The table lists maximum shift of a host atom, density of states near the Fermi level and outward shift of the neighbours for 9 point defects in crystals that contain arsenic. All values were calculated with PBE in CP2K.

```
crystal	crystal structure	defect	max. shift of a host atom (Å)	DOS within 0.4 eV of the Fermi level (states/eV per atom)	mean outward shift of neighbours (Å)
Li2Mg3As2S	P4/mmm	As vacancy, cell of 31 atoms	0.43	0.16	0.166
LaSb2As3	P-6m2	Sb vacancy, cell of 23 atoms	0.22	0.43	0.093
NiAs	NiAs type	As vacancy, cell of 31 atoms	0.15	0.64	0.140
PdAs2	Pa-3	Pd vacancy, cell of 23 atoms	0.14	0.45	-0.122
CaHfAs2	R-3m	Ca vacancy, −0.5% biaxial strain in the (0001) plane, cell of 27 atoms	0.09	0.23	-0.059
Pd2PbAs2	P4/nmm	Pb vacancy, cell of 29 atoms	0.09	0.49	-0.019
FeSiAs	half-Heusler	As-on-Si antisite, cell of 24 atoms	0.05	0.69	0.021
InPd5As	P4/mmm	In vacancy, cell of 27 atoms	0.05	0.35	-0.028
Sn4As3P	Pm-3m	As vacancy, cell of 31 atoms	0.02	0.43	0.015
```

The As-on-Si antisite in FeSiAs has the highest density of states near the Fermi level in the table, 0.69 states/eV per atom. The As vacancy in Li2Mg3As2S has the lowest density of states near the Fermi level, 0.16 states/eV per atom. Sorting by density of states near the Fermi level does not put the maximum shift of a host atom in any clear order.